Below are 7 rubidium-doped crystals with their gap between filled and empty levels, change in volume per atom and distance to the site's neighbours, as calculated using Quantum ESPRESSO with PBE.

| crystal | crystal structure | defect | gap between filled and empty levels (eV) | change in volume (%) | mean distance to neighbours (Å) |
|---|---|---|---|---|---|
| KBiF6 | Ia-3 | Rb-doped, cell of 32 atoms | 2.840 | 2.326 | 2.85 |
| BaTiO3 | R3m | Rb-doped, −1.6% biaxial strain in the (0001) plane, cell of 35 atoms | 0.000 | −0.063 | 2.89 |
| K2PtF6 | P-3m1 | Rb-doped, cell of 54 atoms | 2.508 | 1.065 | 3.01 |
| KNaTiF6 | F-43m | Rb-doped, cell of 36 atoms | 4.823 | 0.937 | 3.03 |
| CsLiSO4 | P6_3 | Rb-doped, cell of 28 atoms | 5.376 | −1.675 | 3.16 |
| CsCdF3 | cubic perovskite | Rb-doped, cell of 40 atoms | 3.200 | −0.502 | 3.18 |
| CsK3Cl4 | C2/m | Rb-doped, cell of 32 atoms | 4.949 | −1.133 | 3.32 |

As a general tendency, a larger gap between filled and empty levels goes with a larger distance to the site's neighbours in this table. One exception: Rb-doped KBiF6 has the larger gap between filled and empty levels (2.840 eV against 0.000 eV for Rb-doped BaTiO3), yet its distance to the site's neighbours (2.85 Å) is smaller than that of Rb-doped BaTiO3 (2.89 Å). For the 3 entries that contain caesium, the mean gap between filled and empty levels comes to 4.508 eV. For the rest it is 2.543 eV.